We calculated the band gap, minimum optical phonon frequency and density of 11 crystals of space group I-42m with PBEsol, using GPAW 26.7.0, and the results are given below.

| crystal | band gap (eV) | min. optical phonon at Γ (cm⁻¹) | density (g/cm³) |
|---|---|---|---|
| Al4Sb3As | 1.003 | 67.0 | 4.146 |
| Mg2ScCuS4 | 1.960 | 84.5 | 2.758 |
| Ga2CdSnAs4 | 0.000 | 53.9 | 5.485 |
| Si3Ge4Sn | 0.416 | 74.9 | 4.461 |
| GaIn3Te4 | 0.000 | −33.5 | 6.548 |
| K2HgSnTe4 | 0.356 | 27.4 | 5.719 |
| Na2CdSnTe4 | 0.205 | 37.2 | 5.493 |
| Rb2HgSnTe4 | 0.498 | 27.3 | 5.917 |
| GaInAu2S4 | 0.000 | −31.2 | 6.544 |
| Al4SbAs3 | 1.041 | 81.4 | 3.868 |
| Si7Ge | 0.378 | 120.0 | 2.734 |

The lowest density in the table belonged to Si7Ge (2.734 g/cm³), the highest to GaIn3Te4 (6.548 g/cm³). On the whole, the density fell as the minimum optical phonon frequency rose, though not in every case. Si3Ge4Sn and Al4Sb3As went against this. Si3Ge4Sn had the higher minimum optical phonon frequency, 74.9 cm⁻¹ against 67.0 cm⁻¹, but its density, 4.461 g/cm³, was higher than the 4.146 g/cm³ of Al4Sb3As. Taken as a group, the 3 crystals that contain gallium averaged 6.192 g/cm³ in density, the remaining ones 4.387 g/cm³. PBEsol usually gives band gaps below the measured ones. In the phonon table, negative frequencies stood for imaginary ones, which meant that the structure was not stable in this form.